Below are 8 crystals that contain bromine with their band gaps, as calculated in GPAW with LDA. We relaxed the structures with PBE first and then ran the calculations on them. Keep in mind that the mean atomic mass is worked out from the formula alone.

| crystal | band gap (eV) | mean atomic mass (u) |
|---|---|---|
| NaBr (rock salt) | 3.7 | 51.4 |
| Cs2BaPbBr6 (P4/mmm) | 2.2 | 109.0 |
| CsGeI2Br (Pmm2) | 1.4 | 107.8 |
| WSBr (F-43m) | 0.8 | 98.6 |
| CsRbSn2Br6 (P4/mmm) | 0.6 | 93.5 |
| Cs4NbInBr12 (R-3m) | 0.5 | 94.3 |
| Pb4AsTe2Br (P-1) | 0.2 | 154.9 |
| CoNiPBr (P3m1) | 0.0 | 57.1 |

The band gap ranges from 0.0 eV for CoNiPBr up to 3.7 eV for NaBr. We see no clear connection between the band gap and the mean atomic mass here.